# Change in volume per atom, density of states near the Fermi level and distance to the site's neighbours of selected point defects in crystals that contain sulfur

The table lists the change in volume per atom, density of states near the Fermi level and distance to the site's neighbours of 12 point defects in crystals that contain sulfur, calculated at the rev-vdW-DF2 level with VASP.

| crystal | crystal structure | defect | change in volume (%) | DOS within 0.4 eV of the Fermi level (states/eV per atom) | mean distance to neighbours (Å) |
|---|---|---|---|---|---|
| Cd3SeS2 | P-3m1 | 25% Bi | 6.806 | 0.149 | 3.1650 |
| TiMoSe2S2 | P3m1 | As-doped, cell of 24 atoms | -0.637 | 0.372 | 2.7306 |
| TiMoTe2S2 | P-6m2 | 25% Bi | 7.129 | 0.621 | 2.7226 |
| Pt2Se3S | Pm | 12.5% Sb | 3.523 | 0.308 | 2.6972 |
| NbW3SeS7 | P3m1 | Br-doped, cell of 36 atoms | -0.136 | 0.296 | 2.6424 |
| NbS2 | R3m | 12.5% Cl | 0.444 | 0.522 | 2.5838 |
| NbMoSe2S2 | P-6m2 | W-doped, cell of 24 atoms | 0.073 | 0.500 | 2.5422 |
| TiMoS4 | P-6m2 | Sc-doped, cell of 24 atoms | 2.137 | 0.526 | 2.5207 |
| Pt4Se5S3 | P3m1 | P-doped, cell of 36 atoms | -0.705 | 0.203 | 2.4127 |
| VMo3SeS7 | P3m1 | 16.7% Cr | -1.328 | 0.218 | 2.3237 |
| PtSeS | P3m1 | 8.33% N | -1.891 | 0.199 | 2.2045 |
| ZrVSe2S2 | P-3m1 | N-doped, cell of 24 atoms | -3.442 | 0.437 | 2.0595 |

- Among the crystals considered, Cd3SeS2 with 25% Bi has the largest distance to the site's neighbours (3.1650 Å), while N-doped ZrVSe2S2 has the smallest (2.0595 Å).
- Crystals with a larger change in volume per atom tend to have a larger distance to the site's neighbours.
- This tendency is not without exceptions. Although Sc-doped TiMoS4 has the larger change in volume per atom (2.137 % against -0.637 % for As-doped TiMoSe2S2), its distance to the site's neighbours of 2.5207 Å is smaller than that of As-doped TiMoSe2S2, 2.7306 Å.